What follows are the calculated minimum direct gaps of 11 crystals of space group R3m that contain phosphorus. The method was PBE, and the program was Quantum ESPRESSO. The atomic positions and cells come from an earlier relaxation with PBEsol. Unlike the other columns, the mean atomic mass is not a calculated value. It is read off the formula.

```
crystal      mean atomic mass (u)  minimum direct gap (eV)
Ga5As4P                        68                     0.68
NaPTeSe                        65                     1.01
GaInP2                         62                     0.73
Ga2AsP                         61                     1.02
Al4In3As4P3                    60                     0.85
Ga5In2P7                       57                     1.01
AlGa3P4                        45                     1.79
GaAlP2                         40                     1.06
Al4InP5                        38                     2.04
Al7InP8                        34                     2.04
Ga3PO7                         32                     3.51
```

At the top of the minimum direct gap scale sits Ga3PO7, with 3.51 eV. At the bottom sits Ga5As4P, with 0.68 eV. The minimum direct gap and the mean atomic mass mostly pull in opposite directions. A larger minimum direct gap usually comes with a lower mean atomic mass. NaPTeSe and Al4In3As4P3 go against this tendency. NaPTeSe has the larger minimum direct gap, 1.01 eV against 0.85 eV. Yet its mean atomic mass is higher, 65 u against 60 u. Split the table in two. The 3 crystals that contain arsenic average 0.85 eV in minimum direct gap, and the remaining ones average 1.65 eV.